We consider here 9 crystals that contain zinc, whose volume per atom and density were computed with PBE in VASP and are listed in the table that follows. Unlike the other columns, the mean atomic mass is fixed by the formula alone and was not calculated.

| crystal | structure | volume per atom (Å³) | mean atomic mass (u) | density (g/cm³) |
|---|---|---|---|---|
| Zn4Tl | Pm-3m | 22.38 | 93 | 6.9 |
| ZnSnN | P1 | 17.45 | 66 | 6.3 |
| Zn2O | R-3m | 13.53 | 49 | 6.0 |
| Zn3CdTe4 | P-43m | 31.07 | 102 | 5.5 |
| Zn2GeN3 | Cmmm | 12.60 | 41 | 5.4 |
| Zn2BeSe3 | I-4m2 | 21.39 | 63 | 4.9 |
| Mg3Zn2O5 | Immm | 9.82 | 28 | 4.8 |
| Cu2ZnSnS4 | I-4 | 20.47 | 55 | 4.5 |
| KZnF3 | Cm | 14.08 | 32 | 3.8 |

The density ranges from 3.8 g/cm³ for KZnF3 to 6.9 g/cm³ for Zn4Tl. On the whole, crystals with a higher mean atomic mass also have a higher density, though the tendency is not without exceptions. Compare Zn3CdTe4 with ZnSnN: the mean atomic mass is higher for Zn3CdTe4 (102 u, against 66 u), whereas the density is lower (5.5 g/cm³, against 6.3 g/cm³). Zn3CdTe4 has the heavier atoms, yet it is the less dense of the two. The explanation lies in the room they occupy: the volume per atom is 31.07 Å³ for Zn3CdTe4, against 17.45 Å³ for ZnSnN. Another case of this kind concerns Zn2BeSe3 and Zn2O. Although the mean atomic mass of Zn2BeSe3 is higher (63 u, as opposed to 49 u for Zn2O), its density is lower, namely 4.9 g/cm³ against 6.0 g/cm³. Although its atoms are heavier, Zn2BeSe3 is less dense than Zn2O. This follows entirely from the volume per atom, which is 21.39 Å³ for Zn2BeSe3 but only 13.53 Å³ for Zn2O.